Using VASP 6.6.1, the net spin moment per atom and band gap of the 7 crystals of three elements collected in this table were computed with HSEsol. Structural relaxation had been carried out separately with PBE, prior to the calculations reported here. Mean atomic masses were obtained from the formulas and are not outputs of the calculations.

```
crystal                   net moment per atom (μB)  band gap (eV)  mean atomic mass (u)
KNiF3 (cubic perovskite)                       0.0            6.0                 30.96
Mn3ZnF8 (P2/m)                                 1.2            3.6                 31.85
Cr2CuO4 (spinel)                               0.7            0.0                 33.08
VWO4 (P2_1/c)                                  0.5            0.0                 49.80
ZnCr2S4 (spinel)                               0.9            1.6                 42.52
FeSnF4 (Cmmm)                                  0.7            2.6                 41.76
PrH3O3 (P6_3/m)                                0.3            4.3                 27.42
```

On average, crystals that contain fluorine (3 of them) show a band gap of 4.1 eV, and the others one of 1.5 eV. In most cases, a larger band gap goes together with a lower mean atomic mass. One deviation concerns ZnCr2S4 and Cr2CuO4, where the band gap is larger for ZnCr2S4 (1.6 eV, compared with 0.0 eV for Cr2CuO4) but the mean atomic mass of ZnCr2S4 (42.52 u) is higher than that of Cr2CuO4 (33.08 u).